**Change in volume per atom and distance to the site's neighbours for a set of point defects in crystals that contain sulfur**

Below are 14 point defects in crystals that contain sulfur with their change in volume per atom and distance to the site's neighbours. Each value was calculated in MACE 0.3.16 with MACE-MPA-0+D3(BJ).

| crystal | crystal structure | defect | change in volume (%) | mean distance to neighbours (Å) |
|---|---|---|---|---|
| WMo3Se4S4 | P3m1 | 25% P | −2.544 | 2.41 |
| GaInS2 | P-6m2 | 25% Cd | −1.032 | 2.53 |
| Ba3Sc2S6 | I4/mmm | Sr-doped, cell of 33 atoms | −0.681 | 3.51 |
| Sb2Te2S | R3m | 7.14% As | −0.648 | 2.73 |
| Mo2SBr2 | Cmcm | Te-doped, cell of 30 atoms | −0.551 | 2.77 |
| Zn5HgSe3S3 | P3m1 | 6.67% Al | −0.545 | 2.41 |
| GaS | P6_3/mmc | Zn-doped, +0.8% biaxial strain in the (0001) plane, cell of 32 atoms | −0.491 | 2.39 |
| Zr2TiVS8 | P-3m1 | As-doped, cell of 36 atoms | 0.136 | 2.60 |
| Al2SeS | R3m | Cl-doped, cell of 32 atoms | 0.143 | 2.49 |
| WMoSeS3 | P3m1 | 25% Nb | 0.589 | 2.51 |
| Zn3CdSeS3 | Cm | 16.7% P | 0.680 | 2.38 |
| In4Te2SeS | P3m1 | 25% Bi, −3% biaxial strain in the (0001) plane | 0.843 | 2.95 |
| ZrSn4Se2S8 | P3m1 | 25% Bi | 1.093 | 2.77 |
| GaSBr | Pmmn | I-doped, cell of 24 atoms | 1.987 | 2.73 |

Among these crystals, the change in volume per atom of I-doped GaSBr is largest, at 1.987 %. The change in volume per atom of WMo3Se4S4 with 25% P is smallest, at −2.544 %. In this table, the distance to the site's neighbours says little about the change in volume per atom. Mean change in volume per atom: −0.835 % for the 3 crystals that contain molybdenum, 0.135 % for the others. WMo3Se4S4 with 25% P and Zn3CdSeS3 with 16.7% P have nearly the same distance to the site's neighbours (2.41 Å and 2.38 Å). Their change in volume per atom differs clearly: −2.544 % against 0.680 %.